Computed minimum direct gap, ionisation energy and electron affinity of films that contain selenium

Here is a table of 10 films that contain selenium with their minimum direct gap, ionisation energy and electron affinity, all calculated with r2SCAN in VASP. The atomic positions and cell shapes were taken from a prior PBEsol relaxation.

```
crystal           crystal structure                     film  minimum direct gap (eV)  ionisation energy (eV)  electron affinity (eV)
OsSe2(001)                     Pa-3                    5.9 Å                      0.3                    4.91                     4.6
Hf5Se2O8(100)                     –  12 Å, Se at the surface                      0.7                    5.56                     4.9
LiBiTeSe(100)                Pmn2_1                    6.7 Å                      0.9                    5.04                     4.3
ZnCdHgSe3(11-20)               P3m1                   10.5 Å                      1.4                    5.77                     4.4
Cd3Se2S(010)                   Imm2                   12.7 Å                      1.7                    6.08                     4.4
GeSe2(110)                    I-42d                    8.2 Å                      1.8                    6.31                     4.6
Cd5TeSe2S2(100)                Imm2                    6.4 Å                      2.0                    5.88                     3.8
Zn6Te5Se(100)                    C2                   12.7 Å                      2.1                    5.46                     3.3
Bi2SeO2(101)                 I4/mmm                    7.4 Å                      2.2                    4.90                     2.8
MgCdSe2(110)                  I-42d                    8.5 Å                      2.6                    6.35                     3.8
```

Crystals with a larger minimum direct gap tend to have a smaller electron affinity, though this is a tendency rather than a strict rule. An example that does not fit is GeSe2(110) against LiBiTeSe(100): 1.8 eV against 0.9 eV in minimum direct gap, but 4.6 eV against 4.3 eV in electron affinity, so the electron affinity of GeSe2(110) is larger. The electron affinity is largest for Hf5Se2O8(100), with 4.9 eV, and smallest for Bi2SeO2(101), with 2.8 eV.